Computed defect formation energy, density of states near the Fermi level, outward shift of the neighbours and maximum shift of a host atom of point defects in crystals that contain indium

This data set holds 17 point defects in crystals that contain indium with their defect formation energy, density of states near the Fermi level, outward shift of the neighbours and maximum shift of a host atom, all calculated with r2SCAN using the unnamed code.

```
crystal	crystal structure	defect	defect formation energy (eV)	DOS within 0.4 eV of the Fermi level (states/eV per atom)	mean outward shift of neighbours (Å)	max. shift of a host atom (Å)
Li2In2Ag	R3m	Li-on-In antisite (next to 4 Ag, 3 In and 7 Li), cell of 35 atoms	-0.2	0.22	-0.08	0.37
GaInP2	R-3m	Ga-on-P antisite, cell of 28 atoms	-0.1	0.27	0.24	0.43
InBP2	P3m1	P vacancy (4-fold site), cell of 35 atoms	-0.1	0.11	0.35	0.40
In7Sb2As5	Immm	As vacancy (site 1 of 3), cell of 27 atoms	0.1	0.39	0.22	0.27
La2MgIn9	P-3m1	Mg-on-In antisite (next to 8 In, 3 La and 1 Mg), cell of 36 atoms	0.2	0.47	-0.02	0.10
In4CuAg	I422	Ag vacancy, cell of 23 atoms	0.3	0.38	-0.11	0.15
Y2InTl5	I4/mmm	Tl vacancy (next to 2 In, 6 Tl and 4 Y), cell of 31 atoms	0.5	0.48	-0.07	0.16
Al3InSbAs2P	Amm2	In-on-Al antisite (next to 2 As, 2 P and 2 Sb), cell of 32 atoms	0.6	0.34	0.14	0.17
Y2InCu	P4/mmm	Cu vacancy, cell of 31 atoms	0.7	0.75	0.05	0.06
Ga2InAu2	P6_3/mmc	Ga vacancy, cell of 29 atoms	1.0	0.33	0.05	0.11
In3Cu8Ag	R3m	In vacancy (next to 1 Ag, 12 Cu and 3 In), cell of 35 atoms	1.1	0.35	-0.05	0.37
Sc6In2O	Fm-3m	Sc vacancy, cell of 35 atoms	1.1	0.98	0.11	0.12
In2Co3S2	R-3m	In-on-Co antisite, cell of 28 atoms	1.5	0.44	0.47	0.53
AlGa2In3Te4S4	Pm	Ga-on-S antisite (site 2 of 4), cell of 28 atoms	1.9	0.22	-0.03	0.50
Ga4In2Sb3P3	Pmm2	Sb vacancy (site 2 of 2), cell of 23 atoms	2.2	0.17	-0.31	0.60
In2SbP	R3m	P vacancy, cell of 27 atoms	2.4	0.23	-0.29	1.21
Nb15In	Pm-3m	Nb vacancy (site 2 of 4), cell of 31 atoms	2.6	1.05	-0.11	0.13
```

In most pairs of crystals, the one with the higher density of states near the Fermi level had the smaller maximum shift of a host atom. The In-on-Co antisite in In2Co3S2 and the Ga vacancy in Ga2InAu2 did not fit this. The density of states near the Fermi level of the In-on-Co antisite in In2Co3S2 was higher (0.44 states/eV per atom against 0.33 states/eV per atom), but its maximum shift of a host atom, 0.53 Å, was larger than the 0.11 Å of the Ga vacancy in Ga2InAu2.